Below are the elastic constant C11, elastic constant C44 and minimum direct gap of 16 crystals of space group P-3m1. These were computed, not measured. We used r2SCAN as run in the unnamed plane-wave code.

| crystal | C11 (GPa) | C44 (GPa) | minimum direct gap (eV) |
|---|---|---|---|
| Al2InN3 | 485 | 145.45 | 3.50 |
| Sc5GaN6 | 432 | 124.84 | 1.62 |
| YGa2N3 | 358 | 87.92 | 1.82 |
| Y2InN3 | 331 | 84.14 | 2.36 |
| Ba3ZrTi2O9 | 324 | 108.45 | 2.71 |
| LaIn2N3 | 252 | 63.75 | 1.31 |
| LaGa2N3 | 233 | 57.36 | 0.38 |
| MgCdS2 | 128 | 18.42 | 2.10 |
| Y2S3 | 102 | 42.32 | 2.48 |
| SnPb2S3 | 99 | 47.89 | 0.29 |
| SnPb2Se3 | 90 | 45.33 | 0.28 |
| Pb3Te2S | 80 | 42.32 | 0.98 |
| BaCd2Sb2 | 78 | 13.79 | 0.25 |
| Na2PdC2 | 50 | 9.41 | 1.09 |
| K2PdC2 | 40 | 5.96 | 1.60 |
| Rb2PdC2 | 37 | 5.00 | 1.73 |

Al2InN3 had the highest elastic constant C44 in the table, 145.45 GPa. Rb2PdC2 had the lowest, 5.00 GPa. Elastic constant C44 and elastic constant C11 tended to rise together. A higher elastic constant C44 usually came with a higher elastic constant C11. The tendency failed for SnPb2Se3 and MgCdS2. SnPb2Se3 had a higher elastic constant C44 (45.33 GPa against 18.42 GPa). But its elastic constant C11 of 90 GPa was lower than the 128 GPa of MgCdS2. Among the crystals that contain palladium, 3 in all, the elastic constant C44 averaged 6.79 GPa. The remaining crystals averaged 67.84 GPa.